Films that contain oxygen: calculated ionisation energy, minimum direct gap and electron affinity

Calculated values of the ionisation energy, minimum direct gap and electron affinity are reported here for 11 films that contain oxygen. All calculations were carried out in SIESTA at the vdW-DF-C09 level. Before the values were calculated, the structures were relaxed with PBE.

| crystal | crystal structure | film | ionisation energy (eV) | minimum direct gap (eV) | electron affinity (eV) |
|---|---|---|---|---|---|
| NaLuO2(001) | I4_1/amd | 10.1 Å | 4.218 | 3.114 | 1.1 |
| Sr2ZrTiO6(100) | I4/m | 5.7 Å | 5.227 | 3.546 | 1.7 |
| ZrTiO4(001) | P2_1 | 5.1 Å | 4.399 | 2.832 | 1.8 |
| HfO2(001) | rutile | 4.9 Å | 4.629 | 2.663 | 2.0 |
| ZrHfO4(100) | I-4m2 | 4.0 Å | 7.214 | 4.609 | 2.9 |
| LaTaO4(010) | Cmc2_1 | 22.5 Å | 6.034 | 3.372 | 2.9 |
| CdSn2O3(100) | C2/m | 4.6 Å | 4.343 | 0.991 | 3.4 |
| TiWO5(100) | Pmn2_1 | 3.8 Å | 6.769 | 2.615 | 4.2 |
| MgZnCdO3(11-20) | P3m1 | 8.4 Å | 5.393 | 1.299 | 4.2 |
| Cu2O(111) | Pn-3m | 5.0 Å | 5.334 | 0.812 | 4.5 |
| TaNO(001) | P2_1/c | 5.2 Å | 6.293 | 1.772 | 4.6 |

The minimum direct gap ranges from 0.812 eV for Cu2O(111) to 4.609 eV for ZrHfO4(100). Where the electron affinity is larger, the minimum direct gap is mostly smaller.

Against the trend, a larger electron affinity is found for ZrHfO4(100) than for NaLuO2(001) (2.9 eV and 1.1 eV), whereas the minimum direct gap of ZrHfO4(100) is larger: 4.609 eV, compared with 3.114 eV. LaTaO4(010) and ZrTiO4(001) also depart from the tendency. Although a larger electron affinity is obtained for LaTaO4(010) (2.9 eV, compared with 1.8 eV for ZrTiO4(001)), its minimum direct gap of 3.372 eV is larger than the 2.832 eV found for ZrTiO4(001). For the 3 entries that contain zirconium, the mean minimum direct gap comes to 3.662 eV. The other entries give a mean of 2.080 eV.